### Results for crystals that contain tantalum: Poisson's ratio and transverse speed of sound

This table lists the Poisson's ratio and transverse speed of sound of 13 crystals that contain tantalum, as calculated with SevenNet-l3i5 in SevenNet 0.13.0.

<table>
<tr><th>crystal</th><th>structure</th><th>Poisson's ratio</th><th>transverse speed of sound (km/s)</th></tr>
<tr><td>TiTaVC3</td><td>Imm2</td><td>0.2614</td><td>4.456</td></tr>
<tr><td>ScTaO4</td><td>Cmmm</td><td>0.3032</td><td>3.655</td></tr>
<tr><td>TaNbN2</td><td>P321</td><td>0.3049</td><td>3.363</td></tr>
<tr><td>Ta2VCN2</td><td>P3m1</td><td>0.3063</td><td>3.373</td></tr>
<tr><td>TaNb5Al4Mo6</td><td>C2</td><td>0.3237</td><td>2.964</td></tr>
<tr><td>LuScTa2O8</td><td>P2</td><td>0.3243</td><td>2.827</td></tr>
<tr><td>Ta5VN6</td><td>P-62m</td><td>0.3339</td><td>3.051</td></tr>
<tr><td>TaReSi2Pb2</td><td>C2/m</td><td>0.3568</td><td>1.790</td></tr>
<tr><td>TaNb3Sb2As2</td><td>Pmm2</td><td>0.3580</td><td>2.321</td></tr>
<tr><td>TaW2N3</td><td>P-3m1</td><td>0.3648</td><td>2.138</td></tr>
<tr><td>Ta8Ag2O21</td><td>C2/m</td><td>0.3679</td><td>2.675</td></tr>
<tr><td>TaNb2In</td><td>P2/c</td><td>0.3813</td><td>1.908</td></tr>
<tr><td>TaPb2SbS6</td><td>C2/m</td><td>0.3887</td><td>1.453</td></tr>
</table>

Of all entries, TaPb2SbS6 has the highest Poisson's ratio, at 0.3887, and TiTaVC3 the lowest, at 0.2614. Where the transverse speed of sound is higher, the Poisson's ratio tends to be lower. Not every pair follows this. For Ta8Ag2O21, the transverse speed of sound is higher than for TaReSi2Pb2 (2.675 km/s against 1.790 km/s), but the Poisson's ratio is higher (0.3679 against 0.3568).